The change in volume per atom, distance to the site's neighbours and density of states near the Fermi level of 10 point defects in crystals that contain tantalum were obtained from PBE calculations performed with VASP 6.6.1 and are collected in the table.

| crystal | crystal structure | defect | change in volume (%) | mean distance to neighbours (Å) | DOS within 0.4 eV of the Fermi level (states/eV per atom) |
|---|---|---|---|---|---|
| TaFeNiPt | P4mm | 25% Pd | -0.11 | 2.778 | 0.970 |
| Sc3Ta3Cd2 | P-4m2 | Nb-doped, cell of 32 atoms | -0.01 | 3.009 | 0.923 |
| TaNbRu2 | P4/mmm | Zr-doped, cell of 32 atoms | 0.38 | 2.741 | 0.863 |
| Ta3Nb3Ru2C4 | P-3m1 | 25% Ge | 0.31 | 2.960 | 0.531 |
| TaMoN2 | Pmm2 | 6.25% O | 0.57 | 2.281 | 0.427 |
| TaNb5N6 | R32 | 20% Bi | 7.56 | 2.478 | 0.337 |
| Ta3CN2 | Amm2 | 5.56% Bi | 1.76 | 2.350 | 0.290 |
| TaAs | WC type | 5.56% C, +1.5% biaxial strain in the (0001) plane | -1.14 | 2.424 | 0.258 |
| TaNb2N3 | Pmn2_1 | 16.7% S | 7.00 | 2.388 | 0.205 |
| Ta3WN4 | P-6m2 | Bi-doped, cell of 32 atoms | 3.30 | 2.408 | 0.135 |

Crystals with a higher density of states near the Fermi level tend to have a larger distance to the site's neighbours as well. Not every pair fits. For TaMoN2 with 6.25% O the density of states near the Fermi level is 0.427 states/eV per atom and the distance to the site's neighbours is 2.281 Å. For TaAs with 5.56% C they are 0.258 states/eV per atom and 2.424 Å. The distance to the site's neighbours of TaMoN2 with 6.25% O is smaller, although its density of states near the Fermi level is higher. For Ta3CN2 with 5.56% Bi relative to Bi-doped Ta3WN4, too, the tendency is not observed. With 0.290 states/eV per atom against 0.135 states/eV per atom, the density of states near the Fermi level of Ta3CN2 with 5.56% Bi is higher, whereas its distance to the site's neighbours of 2.350 Å is smaller than the value of 2.408 Å found for Bi-doped Ta3WN4.